### Crystals that contain molybdenum: band gap and density

Each row holds one of 9 crystals that contain molybdenum. The columns give the band gap and density, calculated with r2SCAN+D3(BJ)-ATM+SOC in the unnamed plane-wave code.

```
crystal  structure  band gap (eV)  density (g/cm³)
ZrHfMo4      F-43m          0.000           10.076
W3MoS8       P-6m2          0.931            6.881
MoSe2     P6_3/mmc          1.017            6.770
MoTeS       P6_3mc          0.604            6.603
MoSeS        P-6m2          0.640            5.907
MoSeS        P-3m1          0.644            5.904
MoSO        P4/nmm          0.000            5.721
MoS2      P6_3/mmc          1.049            4.883
MoSn3S8      P-6m2          0.000            4.546
```

Knowing the density of a crystal here gives no clear hint about its band gap.